The values below are calculated with PBEsol in VASP and cover the effective electron mass and effective hole mass of 15 crystals of space group Pm.

```
crystal       electron mass (mₑ)  hole mass (mₑ)
AlGa2InAs4                 0.036           0.084
Cd3HgSeS3                  0.057           0.144
Ga6SbAsP4                  0.077           0.156
Al2In2SbAsP2               0.084           0.139
Al6Sb4AsP                  0.162           0.201
Mg3Zn4CdO8                 0.198           0.671
Na10In2Se7S                0.208           0.486
HgSiH2O4                   0.311           1.293
Cs2Mg2I3Cl3                0.314           0.742
La2In2N3F3                 0.368           2.604
Y2Tl2S3O                   0.645           0.405
TiWO5                      0.662           1.904
Sc3BN4                     0.884           0.926
BiSbAsPO8                  0.887           0.901
Al2GaBiO6                  3.219           2.518
```

The effective electron mass and the effective hole mass follow a common tendency, with a larger effective electron mass generally going with a larger effective hole mass. BiSbAsPO8 departs from this trend: its effective electron mass is larger than that of La2In2N3F3 (0.887 mₑ against 0.368 mₑ), yet its effective hole mass is smaller (0.901 mₑ against 2.604 mₑ). Crystals that contain oxygen, 6 in number, reach a mean effective electron mass of 0.987 mₑ, while the others reach 0.243 mₑ.

The results do not reveal which of these crystals can be produced. Several of them remain purely theoretical.